## Sheets that contain niobium: density of states near the Fermi level, work function and mean nearest-neighbour distance

Listed below are the density of states near the Fermi level, work function and mean nearest-neighbour distance of 10 sheets that contain niobium, as calculated with rVV10 in the unnamed code.

| crystal | form | DOS within 0.2 eV of the Fermi level (states/eV per atom) | work function (eV) | mean nearest-neighbour distance (Å) |
|---|---|---|---|---|
| TiNbSe | single layer | 0.7 | 4.50 | 2.699 |
| NbWTe4 | 3 layers | 0.5 | 5.10 | 2.778 |
| TaNbPdSe6 | 2 layers | 0.2 | 5.30 | 2.571 |
| Nb3ReSe8 | 2 layers | 0.5 | 5.46 | 2.597 |
| Nb2PdSe2S4 | 2 layers | 0.2 | 5.48 | 2.465 |
| HfTaNb2S8 | 2 layers | 0.4 | 5.66 | 2.497 |
| NbW2S6 | single layer | 0.4 | 5.90 | 2.445 |
| Nb2W2MoS10 | 2 layers | 0.4 | 6.01 | 2.445 |
| NbMoS4 | 2 layers | 0.6 | 6.20 | 2.453 |
| NbS2 | 4 layers | 1.0 | 6.24 | 2.504 |

Across the table, a smaller mean nearest-neighbour distance is mostly found in crystals whose work function is larger. Not every pair follows this. NbS2 has a larger work function than NbW2S6, 6.24 eV against 5.90 eV, yet its mean nearest-neighbour distance is larger: 2.504 Å against 2.445 Å.